Below are 17 films that contain silicon with their electron affinity, ionisation energy and minimum direct gap, as calculated using CP2K 2026.2 with PBE. Relaxation of the crystal structures had been carried out with r2SCAN beforehand.

| crystal | crystal structure | film | electron affinity (eV) | ionisation energy (eV) | minimum direct gap (eV) |
|---|---|---|---|---|---|
| K2SiF6(110) | Fm-3m | 11.4 Å | 1.4 | 8.3 | 6.937 |
| Rb2SiF6(110) | Fm-3m | 9.2 Å | 1.5 | 8.1 | 6.553 |
| Al2Si2O7(001) | C2/c | 4.4 Å | 2.4 | 6.1 | 3.734 |
| Si2GeSn(11-20) | P3m1 | 4.1 Å, H-capped | 2.5 | 5.3 | 3.234 |
| Li2SiO3(110) | Cmc2_1 | 9.2 Å | 2.5 | 6.9 | 4.665 |
| HfSiO4(100) | P-42_1m | 9.0 Å | 2.6 | 7.3 | 4.786 |
| SiO2(110) | C222_1 | 4.4 Å | 2.8 | 8.3 | 5.551 |
| Si3Ge2Sn(11-20) | P3m1 | 6.0 Å, H-capped | 3.2 | 4.7 | 1.491 |
| Si3Ge(110) | Cmcm | 6.3 Å, H-capped | 3.3 | 4.8 | 1.574 |
| SiGe(11-20) | P-6m2 | 9.8 Å, H-capped | 3.3 | 4.6 | 1.917 |
| Si5Ge(100) | Imm2 | 7.8 Å, H-capped | 3.4 | 4.7 | 1.336 |
| Si2Ge3Sn(100) | I-4m2 | 8.1 Å, H-capped | 3.5 | 4.4 | 0.920 |
| SiSn(10-10) | wurtzite | 7.3 Å, H-capped | 3.6 | 4.7 | 1.128 |
| MgSiN2(11-20) | R-3m | 4.2 Å | 3.6 | 4.1 | 0.438 |
| TiSiO4(100) | C2/m | 8.9 Å | 4.4 | 5.8 | 1.669 |
| NbSi2BiO8(100) | I-4m2 | 10.2 Å | 4.9 | 6.6 | 1.744 |
| SiGeO4(110) | I4_1md | 6.5 Å | 5.7 | 8.7 | 3.006 |

By and large, ionisation energy increases along with minimum direct gap across these crystals. Against the tendency, HfSiO4(100) shows a larger minimum direct gap than SiGeO4(110) (4.786 eV vs. 3.006 eV), while its ionisation energy is lower (7.3 eV vs. 8.7 eV). The largest minimum direct gap in the table belongs to K2SiF6(110) (6.937 eV), the smallest to MgSiN2(11-20) (0.438 eV). Splitting the table, the 7 crystals that contain germanium average 1.925 eV in minimum direct gap, while the remaining ones average 3.720 eV.